## Minimum direct gap and volume per atom for a set of crystals of space group P-6

For 6 crystals of space group P-6, minimum direct gap and volume per atom were computed at the PBE level using VASP 6.6.1 and are summarized in the table.

```
crystal    minimum direct gap (eV)  volume per atom (Å³)
CaHgPbSe3                      0.7                 36.65
V3In3N8                        0.8                 15.27
Zr3Si3N8                       2.1                 13.86
Hf3Si3N8                       2.3                 13.69
Ti3Si3N8                       2.1                 12.32
Si3Ge3N8                       3.0                 11.60
```

CaHgPbSe3 has the largest volume per atom in the table (36.65 Å³), and Si3Ge3N8 has the smallest volume per atom (11.60 Å³). The data show a general trend of minimum direct gap falling with increasing volume per atom. For Hf3Si3N8 and Ti3Si3N8 the trend does not hold: Hf3Si3N8 has the larger volume per atom (13.69 Å³, 12.32 Å³ for Ti3Si3N8), and its minimum direct gap of 2.3 eV is larger than the 2.1 eV of Ti3Si3N8. The homologous series Ti3Si3N8 12.32 Å³, Zr3Si3N8 13.86 Å³, Hf3Si3N8 13.69 Å³ shows no uniform trend in volume per atom.